Here we look at 12 crystals of space group R3m. For each one, the volume per atom and density were calculated with PET-OMat-S, using UPET.

| crystal | volume per atom (Å³) | density (g/cm³) |
|---|---|---|
| Cs2Rb2Au7Sn2 | 32.443 | 8.08 |
| TaCu3SeS3 | 21.616 | 5.25 |
| Mg2Cd5S7 | 25.269 | 3.92 |
| Li4GaAu2P | 14.746 | 7.35 |
| Cd4Te3Se | 34.690 | 5.45 |
| VInGeC | 19.476 | 5.34 |
| Ti2Al3Co3 | 14.339 | 5.12 |
| ZnSiAsP | 21.007 | 3.94 |
| Al2Ga3As5 | 23.705 | 4.47 |
| GaAg3Pd3Sb | 17.335 | 9.99 |
| MgPtAs2 | 24.483 | 6.26 |
| Zn3CdTeS3 | 23.943 | 4.62 |

In this table, the density and the volume per atom show no clear relation to each other. To find the density, divide the mean atomic mass by the volume per atom. If the mass is in u and the volume in Å³, multiply the result by 1.6605 to convert it to g/cm³. The highest density in this table is that of GaAg3Pd3Sb, 9.99 g/cm³, while the lowest is that of Mg2Cd5S7, 3.92 g/cm³.

Calculations of this kind do not tell us whether all of these crystals can actually be made, and some exist only on paper.